For 9 crystals that contain iodine I calculated the mean nearest-neighbour distance, transverse speed of sound, Young's modulus and bulk modulus with PBEsol, using GPAW 26.7.0, and collected the results below.

| crystal | mean nearest-neighbour distance (Å) | transverse speed of sound (km/s) | Young's modulus (GPa) | bulk modulus (GPa) |
|---|---|---|---|---|
| CsI (rock salt) | 3.822 | 1.08 | 11.7 | 10.1 |
| Cs4I3Br (Pm-3m) | 3.776 | 1.11 | 12.2 | 10.5 |
| Cs2TeI6 (Fm-3m) | 3.193 | 1.11 | 15.3 | 11.7 |
| CsPbI3 (cubic perovskite) | 3.377 | 1.24 | 19.8 | 17.4 |
| In2IBr (Amm2) | 3.078 | 1.31 | 25.0 | 21.6 |
| LiAuI2 (R3m) | 2.752 | 0.99 | 16.0 | 24.6 |
| CsGeI2F (P4/mmm) | 2.835 | 1.77 | 39.4 | 28.9 |
| TaCu3As2I2 (Cmm2) | 2.453 | 1.71 | 48.4 | 31.7 |
| Ag2PbAsI (P3m1) | 2.718 | 1.33 | 36.9 | 40.6 |

The highest bulk modulus belongs to Ag2PbAsI (40.6 GPa), the lowest to CsI (10.1 GPa). There is a rough inverse trend. A higher bulk modulus usually comes with a smaller mean nearest-neighbour distance. CsPbI3 and Cs2TeI6 go against this. CsPbI3 has the higher bulk modulus of the two (17.4 GPa against 11.7 GPa), yet its mean nearest-neighbour distance is larger: 3.377 Å against 3.193 Å.